Summary of mean nearest-neighbour distance and density for crystals of space group R-3m

The mean nearest-neighbour distance and density of 9 crystals of space group R-3m were calculated with Quantum ESPRESSO 7.5 at the PBEsol level and are collected in the table. Note on the columns: the mean atomic mass is taken from the formula, not calculated.

```
crystal	mean nearest-neighbour distance (Å)	density (g/cm³)	mean atomic mass (u)
Ti8C5	2.097	4.69	34
MgRe4O8	2.070	10.37	69
Y4Zr3HfO14	2.120	6.05	47
Nb4MoN5	2.174	8.62	54
AuAsO2	2.073	8.87	76
SiGe3	2.420	4.64	61
LiIn3O2	1.996	5.54	64
BaPbH6	2.042	5.57	44
In4C3	2.221	7.05	71
```

At the top end, SiGe3 reaches a mean nearest-neighbour distance of 2.420 Å, and at the bottom end LiIn3O2 has 1.996 Å. Knowing the density of a crystal here says little about its mean nearest-neighbour distance.